### Films that contain tantalum and their density of states near the Fermi level and work function

VASP 6.6.1 calculations with r2SCAN supplied the density of states near the Fermi level and work function of the 10 films that contain tantalum tabulated below. The geometries used here come from an earlier relaxation with PBEsol.

```
crystal         crystal structure    film  DOS within 0.2 eV of the Fermi level (states/eV per atom)  work function (eV)
TaAlCo2(110)               P4/mmm   9.8 Å                                                        0.9               4.631
Ta5NbC6(100)                 C2/m  14.2 Å                                                        0.4               4.064
TaMo(100)                    Cmmm   6.4 Å                                                        1.6               3.885
Ta2C(11-20)             CdI2 type   6.2 Å                                                        0.9               3.564
Hf2TaC3(10-10)              P-3m1  11.1 Å                                                        0.3               3.810
TaGe2(0001)                P6_222  11.2 Å                                                        0.7               4.374
Ta2NbN3(010)                 Amm2   7.3 Å                                                        0.5               4.421
TaNbN(11-20)                 P3m1   7.7 Å                                                        0.6               3.623
TaNbCN(11-20)                R-3m   7.8 Å                                                        0.4               3.780
TaSiC2(11-20)                 R3m   9.6 Å                                                        0.2               3.978
```

Of the crystals listed, TaMo(100) has the highest density of states near the Fermi level, 1.6 states/eV per atom, and TaSiC2(11-20) the lowest, 0.2 states/eV per atom. No clear relation between work function and density of states near the Fermi level appears in this table. Split by whether they contain carbon, the crystals give mean densities of states near the Fermi level of 0.4 states/eV per atom for the 5 that do and 0.9 states/eV per atom for the others.